A table of longitudinal speed of sound, transverse speed of sound and density for crystals that contain magnesium

Here are 11 crystals that contain magnesium, each with its longitudinal speed of sound, transverse speed of sound and density as calculated with MACE-MPA-0 in MACE 0.3.16.

```
crystal             longitudinal speed of sound (km/s)  transverse speed of sound (km/s)  density (g/cm³)
MgNbC2 (P4/mmm)                                    8.2                               4.5            5.153
MgNiO2 (P-3m1)                                     7.9                               4.6            4.934
MgGeN2 (R3m)                                       7.1                               3.9            4.146
Mg2Zn5O7 (R3m)                                     6.3                               3.1            4.676
MgZn4Cd3O8 (Pm)                                    5.1                               2.3            5.570
Mg3Cd5O8 (P3m1)                                    4.9                               2.2            5.221
Mg6Te2SeS3 (Pmm2)                                  4.9                               2.4            2.901
Mg3CdCu8 (P-4m2)                                   4.6                               2.4            6.560
Sr3CaMg8 (P3m1)                                    4.6                               2.7            2.245
Mg3Zn5Te8 (Pm)                                     3.7                               1.9            4.655
Mg2CdHgTe3S (Pmm2)                                 3.4                               1.7            4.864
```

The density and the longitudinal speed of sound show no clear relation in this table. Compare MgNiO2 and Mg2CdHgTe3S. Their density is nearly equal, 4.934 g/cm³ and 4.864 g/cm³, while their longitudinal speed of sound clearly differs, 7.9 km/s and 3.4 km/s.